# Calculated distance to the site's neighbours and change in volume per atom of point defects in crystals that contain titanium

Using r2SCAN as implemented in GPAW 26.7.0, the distance to the site's neighbours and change in volume per atom of 17 point defects in crystals that contain titanium were calculated. The results are shown below.

| crystal | crystal structure | defect | mean distance to neighbours (Å) | change in volume (%) |
|---|---|---|---|---|
| Ti3Au | Pm-3n | 16.7% Hf | 3.01 | 4.01 |
| TiAg | P4/nmm | 25% In | 2.96 | 2.89 |
| TiAu4 | I4/m | 25% V | 2.89 | 0.14 |
| Ti4Ni4Si3Ge | Pm | 25% Ag | 2.74 | 5.19 |
| ZrTiPd2Sn2 | P-4m2 | 25% Cu | 2.67 | −1.64 |
| TiRu | CsCl type | 25% W | 2.67 | 0.75 |
| TiPtSi | Pnma | 25% As | 2.64 | 1.78 |
| TiB2 | P6/mmm | Sc-doped, cell of 24 atoms | 2.42 | 1.95 |
| TiSn3Se4S4 | Cm | 25% P | 2.31 | 12.60 |
| TiNbPb2O6 | Pmm2 | 16.7% N | 2.29 | 7.17 |
| ZrTi2N3 | P-3m1 | 25% Nb | 2.24 | −1.05 |
| Ti3NbC4 | Pmmm | 25% B | 2.23 | 2.66 |
| Ti3CN2 | P-3m1 | 25% B | 2.22 | 3.07 |
| ZrTi4N5 | Immm | 20% O | 2.21 | 0.21 |
| Ti3Mo5N8 | Pmm2 | 12.5% H | 2.20 | 0.02 |
| TiN | rock salt | 12.5% Sc | 2.17 | 2.02 |
| Ti2C | Fd-3m | 25% B | 2.16 | 2.16 |

No clear connection between the change in volume per atom and the distance to the site's neighbours can be seen among these crystals. Among the 5 crystals that contain nitrogen, the distance to the site's neighbours averages 2.21 Å, while the others average 2.58 Å.